# Calculated surface energy, density of states near the Fermi level, mean nearest-neighbour distance and work function for films with (11-20) faces that contain copper

This table holds surface energy, density of states near the Fermi level, mean nearest-neighbour distance and work function for 14 films with (11-20) faces that contain copper. The values come from PBE calculations in GPAW.

```
crystal,crystal structure,film,surface energy (J/m²),DOS within 0.2 eV of the Fermi level (states/eV per atom),mean nearest-neighbour distance (Å),work function (eV)
BaGaCu2(11-20),R-3m,4.3 Å,0.7,0.9,2.684,2.891
TiCu(11-20),WC type,4.1 Å,1.5,1.4,2.604,3.602
TaCu(11-20),WC type,9.8 Å,1.9,0.8,2.604,3.747
LiCuPb(11-20),P6_3/mmc,7.0 Å,0.6,0.4,2.753,4.069
AlCu(11-20),WC type,8.4 Å,1.1,0.4,2.508,4.122
CdCu2Sn(11-20),P-6m2,6.3 Å,0.7,0.5,2.577,4.307
Al4CuRu(11-20),R-3m,6.2 Å,1.3,0.7,2.484,4.335
CoCu(11-20),R-3m,3.7 Å,2.0,1.1,2.376,4.437
InCuAuSb(11-20),P3m1,6.5 Å,0.7,0.5,2.658,4.558
Ga3CoCu(11-20),P3m1,8.2 Å,1.1,0.5,2.429,4.573
GaCuTe2(11-20),R-3m,6.0 Å,0.4,0.7,2.671,4.651
CuSi2P3(11-20),P3m1,7.5 Å,0.5,0.5,2.240,4.856
FeCuSe2(11-20),P3m1,5.9 Å,0.1,0.5,2.340,5.305
ZnCuSeS(11-20),P3m1,7.6 Å,0.4,0.5,2.292,5.710
```

The largest mean nearest-neighbour distance belongs to LiCuPb(11-20), the smallest to CuSi2P3(11-20). Work function and mean nearest-neighbour distance mostly move in opposite directions here. GaCuTe2(11-20) runs against this: its work function is larger than that of AlCu(11-20) (4.651 eV against 4.122 eV), but its mean nearest-neighbour distance is larger (2.671 Å against 2.508 Å). Another pair runs against the tendency: InCuAuSb(11-20) has the larger work function (4.558 eV, against 4.307 eV for CdCu2Sn(11-20)) but the larger mean nearest-neighbour distance (2.658 Å, against 2.577 Å).